**Computed values for crystals that contain cobalt: longitudinal speed of sound, Drude plasma energy and elastic constant C11**

For each of 7 crystals that contain cobalt, the table gives the longitudinal speed of sound, Drude plasma energy and elastic constant C11 as calculated with PBE in VASP.

| crystal | longitudinal speed of sound (km/s) | Drude plasma energy (eV) | C11 (GPa) |
|---|---|---|---|
| CoCu (P4/nmm) | 5.4 | 6.3 | 271.50 |
| CoNiPd (P3m1) | 5.4 | 6.2 | 314.09 |
| AlCoCu (P3m1) | 5.6 | 5.0 | 222.60 |
| Al2CoCu (Heusler) | 6.3 | 6.1 | 184.78 |
| NbAlCo2 (P4/mmm) | 6.4 | 5.2 | 305.35 |
| AlFeCo2 (Heusler) | 6.7 | 5.3 | 269.14 |
| MnCo2Si (Heusler) | 7.0 | 4.6 | 317.41 |

Where the longitudinal speed of sound is higher, the Drude plasma energy is generally lower. Compare AlFeCo2 with AlCoCu: the longitudinal speed of sound is 6.7 km/s for AlFeCo2 and 5.6 km/s for AlCoCu, so higher for AlFeCo2, whereas the Drude plasma energy of AlFeCo2, 5.3 eV, is higher than that of AlCoCu, 5.0 eV. The values of Drude plasma energy span the interval between MnCo2Si, with 4.6 eV, and CoCu, with 6.3 eV.